**Calculated density and volume per atom of crystals that contain beryllium**

We calculated the density and volume per atom of 10 crystals that contain beryllium with PBE, running VASP, and the values are set out in the table below. No calculation was needed for the mean atomic mass, which was obtained from the formula of each crystal.

| crystal | structure | mean atomic mass (u) | density (g/cm³) | volume per atom (Å³) |
|---|---|---|---|---|
| MgBe2I6 | R-3 | 89 | 3.74 | 39.64 |
| BeS2 | I4/mmm | 24 | 2.50 | 16.21 |
| BeH4 | I4/mmm | 3 | 0.88 | 4.90 |
| BeTe2 | P6/mmm | 88 | 5.78 | 25.31 |
| BeS | P4_2/ncm | 21 | 2.00 | 17.02 |
| Be2SeO4 | F-43m | 23 | 2.88 | 13.27 |
| BeI | zinc blende | 68 | 4.11 | 27.44 |
| Y3Be2 | Pm-3m | 57 | 3.47 | 27.27 |
| BeI2 | P4/mmm | 88 | 4.00 | 36.39 |
| Be7Te | P-3 | 24 | 3.40 | 11.64 |

Crystals with a higher mean atomic mass tended to have a larger volume per atom as well. One exception was Be7Te: its mean atomic mass was higher than that of BeS (24 u against 21 u), yet its volume per atom, 11.64 Å³, was smaller than the 17.02 Å³ of BeS. A similar mean atomic mass did not mean a similar volume per atom. The crystals MgBe2I6 and BeTe2 had a mean atomic mass of 89 u and 88 u, but a volume per atom of 39.64 Å³ and 25.31 Å³. Crystals that contain iodine, of which there were 3, had a mean volume per atom of 34.49 Å³, compared with 16.52 Å³ for all others.